### Computed transverse speed of sound and lattice parameter a of crystals with the rock-salt structure

This entry collects transverse speed of sound and lattice parameter a of 12 crystals with the rock-salt structure, each obtained with revTPSS in VASP.

\begin{tabular}{lrr}
\hline
crystal & transverse speed of sound (km/s) & a (Å) \\
\hline
RbF & 1.90 & 5.69 \\
InAs & 1.98 & 5.66 \\
HfN & 3.43 & 4.51 \\
ZrN & 4.61 & 4.58 \\
PbSe & 1.86 & 6.14 \\
ScBi & 2.05 & 5.97 \\
InN & 3.53 & 4.68 \\
PbTe & 1.76 & 6.49 \\
ScSb & 2.65 & 5.84 \\
PbS & 2.02 & 5.95 \\
ScN & 6.23 & 4.51 \\
CsF & 1.48 & 6.05 \\
\hline
\end{tabular}

As a rule, though not strictly, the transverse speed of sound falls as the lattice parameter a rises in this table. ScBi and RbF go against this tendency: ScBi has the larger lattice parameter a (5.97 Å against 5.69 Å), yet its transverse speed of sound is higher (2.05 km/s against 1.90 km/s).

ScN has the highest transverse speed of sound in the table (6.23 km/s), and CsF has the lowest transverse speed of sound (1.48 km/s). The mean transverse speed of sound is 4.45 km/s for the 4 crystals that contain nitrogen and 1.96 km/s for all others.